**Minimum direct gap and mean nearest-neighbour distance in crystals that contain caesium**

The following table contains calculated minimum direct gap and mean nearest-neighbour distance for 12 crystals that contain caesium. The calculations used PBEsol as implemented in ABINIT 10.8.3. Unlike the other columns, the mean atomic mass is obtained directly from the formula and not from the calculations.

```
crystal	mean atomic mass (u)	minimum direct gap (eV)	mean nearest-neighbour distance (Å)
CsBr (CsCl type)	106.41	4.396	3.6877
CsPbIBr2 (P4/mmm)	125.36	1.244	3.2269
CsPbBr3 (cubic perovskite)	115.96	1.436	3.1772
CsPbICl2 (P4/mmm)	107.58	1.344	3.1212
Cs2AgBiCl6 (Fm-3m)	79.54	2.654	2.8749
CsPbIF2 (P4/mmm)	101.00	1.952	2.8392
CsRbIn2Cl6 (F-43m)	66.07	1.767	2.8307
CsRbAl2Cl6 (F-43m)	48.50	2.197	2.6515
CsAgClF (P4/mmm)	73.81	0.784	2.5780
Cs2YAgF6 (Fm-3m)	57.66	3.424	2.4023
CsInMo2O8 (P-3m1)	47.30	4.166	1.9095
CsAlMo2O8 (P-3m1)	39.98	3.960	1.8925
```

The mean nearest-neighbour distance is largest for CsBr, at 3.6877 Å, and smallest for CsAlMo2O8, at 1.8925 Å. The mean atomic mass and the mean nearest-neighbour distance tend to increase together across the table. CsPbBr3 departs from this tendency: its mean atomic mass is higher than that of CsBr (115.96 u against 106.41 u), yet its mean nearest-neighbour distance is smaller (3.1772 Å against 3.6877 Å). For CsPbIF2 2.8392 Å, CsPbICl2 3.1212 Å, CsPbIBr2 3.2269 Å, which differ only in one element taken from successive periods of the same group, the mean nearest-neighbour distance increases steadily.